Calculated density, Young's modulus and bulk modulus for crystals that contain tellurium

Below are 9 crystals that contain tellurium, each with its density, Young's modulus and bulk modulus as calculated with PET-OMat-S+D3(BJ) in UPET.

\begin{tabular}{lrrr}
\hline
crystal & density (g/cm³) & Young's modulus (GPa) & bulk modulus (GPa) \\
\hline
IrSbTe (Pca2\_1) & 11.15 & 209.34 & 138.59 \\
W3MoTeSe4S3 (Pm) & 8.40 & 92.41 & 57.08 \\
TaCu3TeSe3 (R3m) & 6.85 & 58.71 & 37.56 \\
InSb3Te3Se3 (Pm) & 6.41 & 49.17 & 40.01 \\
Bi7SbTe12 (R3m) & 7.70 & 46.37 & 39.32 \\
Sb2As2Te3SeS2 (P-1) & 5.78 & 45.80 & 32.03 \\
Sb6Te8S (C2/m) & 6.40 & 37.90 & 25.59 \\
Mg4Te2SeS (P-42m) & 3.42 & 36.36 & 45.57 \\
Mg2Cd2HgTe2Se3 (P1) & 5.32 & 35.18 & 44.33 \\
\hline
\end{tabular}

- The density ranges from 3.42 g/cm³ for Mg4Te2SeS up to 11.15 g/cm³ for IrSbTe.
- Crystals with a higher density mostly have a higher Young's modulus too.
- TaCu3TeSe3 and Bi7SbTe12 are one counterexample. The density of Bi7SbTe12 (7.70 g/cm³) is higher than that of TaCu3TeSe3 (6.85 g/cm³), but the Young's modulus of Bi7SbTe12 (46.37 GPa) is lower than that of TaCu3TeSe3 (58.71 GPa).